# The net spin moment per atom and band gap of single layers that contain sulfur compared

Here we look at 10 single layers that contain sulfur. Their net spin moment per atom and band gap, given in the table, come from calculations with WC carried out in GPAW. The calculations were done on structures relaxed beforehand with a separate method, PBE.

| crystal | net moment per atom (μB) | band gap (eV) |
|---|---|---|
| VSn3S8 | 0.083 | 0.000 |
| VSnSe2S2 | 0.135 | 0.000 |
| VSeS | 0.179 | 0.000 |
| MnPtSe3S | 0.500 | 0.358 |
| MnPtSe2S2 | 0.500 | 0.389 |
| MnPtSeS3 | 0.500 | 0.534 |
| Cr2Si2Te5S | 0.600 | 0.599 |
| CrSiTeS2 | 0.600 | 0.898 |
| CrSiS3 | 0.600 | 0.914 |
| Cr2Si2TeS5 | 0.600 | 0.943 |

For the 3 crystals that contain vanadium, the band gap averages 0.000 eV, whereas the remaining crystals have a mean of 0.662 eV. The net spin moment per atom and the band gap tend to rise together: where the net spin moment per atom is larger, the band gap is usually larger too.